### Calculated maximum atomic spin moment and volume per atom of crystals of four elements

The table below lists the maximum atomic spin moment and volume per atom of 15 crystals of four elements, calculated at the PBE+U level with VASP 6.6.1. These results say nothing about whether every crystal listed can be synthesised. Some are known only from calculation.

\begin{tabular}{lrr}
\hline
crystal & max. spin moment of an atom (μB) & volume per atom (Å³) \\
\hline
Ti2ZnFeO6 (P1) & 3.73 & 10.83 \\
MnCo3Ag3O8 (R-3m) & 3.16 & 11.26 \\
BaFe2N2O8 (P1) & 3.72 & 11.53 \\
Ti2V2Bi2O11 (P1) & 1.05 & 12.51 \\
MnNi3Cu4O8 (R-3m) & 4.32 & 9.72 \\
Na3FeAg3O4 (P6\_3mc) & 4.06 & 17.85 \\
MgVFeO4 (Cmcm) & 3.72 & 11.91 \\
BaV2P2O8 (P-3) & 2.71 & 16.34 \\
Sr2GdBiO6 (P2\_1/c) & 6.83 & 15.66 \\
V3Fe2NiO8 (Cm) & 4.24 & 11.18 \\
Li4NiCuO4 (Aea2) & 1.92 & 9.96 \\
CsRb2Ni2F9 (P6\_3/mmc) & 2.29 & 17.57 \\
Zn4GaFeO7 (P6\_3/mmc) & 4.32 & 11.79 \\
TiMnO3F2 (P2\_1/m) & 3.71 & 13.05 \\
Li2CdFeF7 (Ima2) & 4.43 & 13.91 \\
\hline
\end{tabular}

Of the crystals listed, Na3FeAg3O4 has the largest volume per atom (17.85 Å³) and MnNi3Cu4O8 the smallest (9.72 Å³). The maximum atomic spin moment shows no clear dependence on the volume per atom in these results.